Here we look at 14 crystals that contain sulfur. Their mean nearest-neighbour distance and effective hole mass, given in the table, come from calculations with rev-vdW-DF2 carried out in Quantum ESPRESSO. The mean atomic mass is fixed by the formula, so it is not among the calculated results.

| crystal | structure | mean nearest-neighbour distance (Å) | hole mass (mₑ) | mean atomic mass (u) |
|---|---|---|---|---|
| PbS | Cmcm | 2.71 | 0.2 | 119.63 |
| GePbSeS | Pm | 2.72 | 0.3 | 97.72 |
| BiSCl | Pnma | 2.74 | 0.8 | 92.16 |
| GeSb2Te2S2 | R3m | 2.82 | 0.3 | 90.78 |
| Ge3SnTe2S2 | Pm | 2.55 | 0.7 | 81.99 |
| Ge2TeS | R3m | 2.70 | 0.2 | 76.23 |
| Zr3Hf2Se3S7 | P3m1 | 2.58 | 0.3 | 72.80 |
| GeBiSb3S7 | P3m1 | 2.72 | 0.4 | 72.61 |
| Ge3SnSe2S2 | Pm | 2.51 | 0.4 | 69.83 |
| GeSnS2 | Pmn2_1 | 2.56 | 0.3 | 63.86 |
| GeSnS3 | P2_1/c | 2.32 | 0.8 | 57.50 |
| Sc2Ge2S5 | P-3m1 | 2.60 | 0.5 | 43.94 |
| P2S3 | P2_1/c | 2.16 | 1.2 | 31.63 |
| SiS2 | P2_1/c | 2.15 | 1.4 | 30.74 |

Of all the crystals in the table, GeSb2Te2S2 has the largest mean nearest-neighbour distance, 2.82 Å, and SiS2 the smallest, 2.15 Å. There is a general tendency for the mean atomic mass to be higher in crystals whose mean nearest-neighbour distance is larger, even if not every pair follows it. One exception is GeSb2Te2S2 compared with PbS. Its mean nearest-neighbour distance of 2.82 Å exceeds the 2.71 Å of PbS, while its mean atomic mass of 90.78 u is lower than the 119.63 u of PbS. The crystals PbS and GeBiSb3S7 have nearly the same mean nearest-neighbour distance, 2.71 Å and 2.72 Å, yet their mean atomic mass differs clearly: 119.63 u against 72.61 u.